This section collects gap between filled and empty levels and maximum atomic spin moment for 11 point defects in crystals that contain selenium. All values are my own WC results from SIESTA 5.4.2. The crystal structures were relaxed beforehand with r2SCAN.

```
crystal      crystal structure                                               defect  gap between filled and empty levels (eV)  max. spin moment of an atom (μB)
MnSe2O6                 P2_1/c                                             12.5% Sb                                     0.419                              2.67
Ag3SeNO3                   R3c                           Sn-doped, cell of 32 atoms                                     0.000                              0.22
Al4CdP4Se                  R3m           Al vacancy (site 4 of 4), cell of 39 atoms                                     0.000                              0.25
MnCdSe2                     Cm                  Mn-on-Cd antisite, cell of 32 atoms                                     0.935                              4.59
Zn4Hg2TeSe5               P3m1                                             16.7% Tl                                     0.000                              0.19
Mg2ZnSe2S                I-4m2                                             11.1% As                                     0.000                              0.50
Mg2CdSe3                    Cc                           As-doped, cell of 36 atoms                                     0.131                              0.53
WTeSe                        –                    In-doped, sheet, cell of 36 atoms                                     0.000                              0.16
Mg2SeS                     R3m  Mg vacancy (next to 1 S and 3 Se), cell of 31 atoms                                     0.233                              0.58
MgSe               zinc blende                           Bi-doped, cell of 54 atoms                                     0.000                              0.53
Mg5Te3Se2                 R-3m                           Mn-doped, cell of 30 atoms                                     0.458                              4.55
```

At the top end of maximum atomic spin moment is the Mn-on-Cd antisite in MnCdSe2 with 4.59 μB. At the bottom end is In-doped WTeSe with 0.16 μB. Crystals with a larger gap between filled and empty levels mostly have a larger maximum atomic spin moment as well.